Calculated effective electron mass and volume per atom, crystals of space group Imm2 that contain oxygen

Calculations with optB88-vdW in SIESTA gave the effective electron mass and volume per atom of 6 crystals of space group Imm2 that contain oxygen, which are listed in the table.

```
crystal       electron mass (mₑ)  volume per atom (Å³)
Mg2Cd3O5                   0.172                 14.86
Mg2Zn3O5                   0.246                 12.24
Sn2Pb4P2O13                0.265                 13.08
Sn2Pb4Sb2O13               0.334                 15.11
Ta2Sn2Pb4O13               0.361                 14.88
Sn2Pb4Bi2O13               0.829                 16.06
```

The effective electron mass was largest for Sn2Pb4Bi2O13 and smallest for Mg2Cd3O5, with values of 0.829 mₑ and 0.172 mₑ. Where the volume per atom was larger, the effective electron mass was mostly larger too. An example that did not follow was Mg2Cd3O5 against Mg2Zn3O5. The volume per atom was 14.86 Å³ for Mg2Cd3O5 and 12.24 Å³ for Mg2Zn3O5, yet the effective electron mass of Mg2Cd3O5 (0.172 mₑ) was smaller than that of Mg2Zn3O5 (0.246 mₑ).